Films with (110) faces: mean nearest-neighbour distance and surface energy

For 7 films with (110) faces, mean nearest-neighbour distance and surface energy were computed. The method was MACE-MPA-0, and the program was MACE 0.3.16. The table shows the results.

```
crystal      crystal structure    film  mean nearest-neighbour distance (Å)  surface energy (J/m²)
WMoSi4(110)               C2/m   6.0 Å                                 2.54                   2.23
GdO(110)           zinc blende   7.6 Å                                 2.24                   0.57
Sn(110)               I4_1/amd   4.1 Å                                 2.98                   0.42
FeNi(110)                 P4mm   3.5 Å                                 2.41                   2.12
LaHg(110)            CsCl type  13.8 Å                                 3.36                   0.64
Al2Cu(110)        antifluorite  10.1 Å                                 2.49                   1.14
MnFe(110)               P4/mmm   6.9 Å                                 2.45                   2.81
```

Here the surface energy says little about the mean nearest-neighbour distance. No clear trend is seen.